## Crystals of three elements: computed minimum direct gaps

We look at 14 crystals of three elements in this table. The minimum direct gaps were calculated with r2SCAN+rVV10, using VASP. The geometry of each crystal was relaxed earlier, using LDA. The column for mean atomic mass needs no calculation. The formula gives it directly.

```
crystal,minimum direct gap (eV),mean atomic mass (u)
Zn4TeO7 (F-43m),0.36,41.76
GaIn3As4 (P-43m),0.38,89.23
Mg2AsBr (R3m),0.50,50.86
In3AsP2 (P6_3mc),0.86,80.22
Hg4PbSe5 (Imm2),0.93,140.44
Ga3AlAs4 (Cm),1.23,66.98
GaIn3P4 (P-43m),1.41,67.26
AlGa3P4 (Cm),1.89,45.01
Ge3SnO8 (C2/m),2.26,38.72
ScNbO4 (P-4m2),2.67,33.64
Si5SnC6 (P3m1),2.78,27.60
ZrTiO4 (P2_1),3.08,33.85
KNO3 (Pnma),3.36,20.22
Si2GeO6 (C222),5.39,24.98
```

In most cases a higher mean atomic mass goes with a smaller minimum direct gap. Take Hg4PbSe5 and Zn4TeO7. The mean atomic mass of Hg4PbSe5 is higher, 140.44 u against 41.76 u. But its minimum direct gap is larger, 0.93 eV against 0.36 eV. The largest minimum direct gap belongs to Si2GeO6 (5.39 eV). The smallest minimum direct gap belongs to Zn4TeO7 (0.36 eV). Among the crystals that contain arsenic, 4 in all, the mean minimum direct gap is 0.74 eV. Among the others it is 2.41 eV.